**Crystals of space group P3m1: minimum direct gaps**

Listed: 9 crystals of space group P3m1, with their minimum direct gaps from LDA (VWN) calculations in FLEUR. The crystal structures were relaxed beforehand with r2SCAN+D3(BJ). The column of mean atomic mass is derived from the formula alone.

```
crystal    mean atomic mass (u)  minimum direct gap (eV)
HfPtSe2S2                  99.3                     1.11
Al4TeSeS2                  47.3                     1.05
BiTeI                     154.5                     1.18
BiSbTe3                   142.7                     0.19
WMoTe2Se2                 115.5                     1.12
AsTeI                     109.8                     1.11
HfSeS                      96.5                     1.42
SbTeI                     125.4                     0.84
PTeI                       95.2                     0.86
```

There is no clear relation between the mean atomic mass and the minimum direct gap of these crystals. In the series PTeI 0.86 eV, AsTeI 1.11 eV, SbTeI 0.84 eV, BiTeI 1.18 eV, one element moves down its group, but the minimum direct gap neither rises nor falls throughout.

Some of these crystals exist only on paper, and calculations of this kind do not show which of them can be made.